# Calculated longitudinal speed of sound, elastic constant C12, elastic constant C11 and shear modulus across crystals of three elements

The table lists the longitudinal speed of sound, elastic constant C12, elastic constant C11 and shear modulus of 15 crystals of three elements, which we calculate with PBEsol in the unnamed plane-wave code.

| crystal | structure | longitudinal speed of sound (km/s) | C12 (GPa) | C11 (GPa) | shear modulus (GPa) |
|---|---|---|---|---|---|
| K4Br3Cl | Im-3m | 3.27 | 5.8 | 45.83 | 10.02 |
| Ga2InSb3 | I-4m2 | 3.83 | 21.7 | 86.02 | 25.86 |
| ScI3O9 | P6_3 | 3.40 | 25.2 | 69.41 | 17.77 |
| InAgSe2 | P3m1 | 3.34 | 51.3 | 67.42 | 9.96 |
| In4CoPd | P4/mmm | 4.05 | 73.8 | 140.50 | 33.34 |
| SrGa2Pt3 | P6/mmm | 4.35 | 75.4 | 229.45 | 69.19 |
| TaCu3S4 | I-42m | 4.56 | 84.1 | 112.76 | 19.52 |
| TiAl2W5 | P-4m2 | 5.46 | 117.1 | 488.43 | 130.54 |
| Al6CuW | P4/mmm | 5.23 | 118.3 | 160.34 | 27.62 |
| Al6PN5 | P31m | 9.82 | 118.9 | 310.90 | 95.84 |
| VMoC | P3m1 | 7.79 | 119.8 | 517.17 | 154.56 |
| ScTaRu2 | Heusler | 5.69 | 126.4 | 417.49 | 109.68 |
| Al2RhOs | Heusler | 6.12 | 148.0 | 398.61 | 131.36 |
| Ca2Cr2O5 | P4/mmm | 7.01 | 189.6 | 248.75 | 55.15 |
| Ta2NbW5 | I4/mmm | 4.98 | 214.7 | 425.87 | 117.90 |

The elastic constant C12 reaches its maximum for Ta2NbW5 (214.7 GPa) and its minimum for K4Br3Cl (5.8 GPa). Crystals with a higher longitudinal speed of sound mostly have a higher elastic constant C12 as well. One exception involves Al6PN5 and Ta2NbW5. The longitudinal speed of sound of Al6PN5 is higher (9.82 km/s against 4.98 km/s), but its elastic constant C12 is lower (118.9 GPa against 214.7 GPa).